Computed band gap, ionisation energy and surface energy for films with (100) faces

Using VASP at the r2SCAN level, we obtained the band gap, ionisation energy and surface energy of 9 films with (100) faces, as listed below.

| crystal | crystal structure | film | band gap (eV) | ionisation energy (eV) | surface energy (J/m²) |
|---|---|---|---|---|---|
| MgGa2SiN4(100) | I-42m | 9.1 Å | 0.36 | 6.1 | 3.537 |
| AlIn2As3(100) | I-4m2 | 4.2 Å | 1.89 | 5.4 | 0.539 |
| CsAg3S2(100) | C2/m | 21.9 Å | 0.74 | 4.1 | 0.439 |
| YSc4N5(100) | I4/m | 14.4 Å | 0.64 | 3.6 | 1.729 |
| Y4ScAs5(100) | I4/m | 9.0 Å | 0.22 | 4.1 | 1.021 |
| SiO2(100) | rutile | 4.2 Å | 5.53 | 9.3 | 1.330 |
| ZrO2(100) | P4_2/nmc | 7.2 Å | 3.97 | 6.2 | 1.201 |
| LaHS(100) | P4/nmm | 4.1 Å | 2.89 | 5.6 | 0.823 |
| YSc2In3N6(100) | C2/m | 13.9 Å | 1.72 | 4.4 | 1.255 |

With few exceptions, the ionisation energy is higher where the band gap is larger. For YSc2In3N6(100) and MgGa2SiN4(100), the trend does not hold: the band gap is 1.72 eV for YSc2In3N6(100) and 0.36 eV for MgGa2SiN4(100), whereas the ionisation energy is 4.4 eV and 6.1 eV, respectively, so the ionisation energy of YSc2In3N6(100) is lower. The band gap ranges from 0.22 eV for Y4ScAs5(100) to 5.53 eV for SiO2(100). Separating the 3 crystals that contain yttrium from the rest gives mean band gaps of 0.86 eV and 2.56 eV, respectively.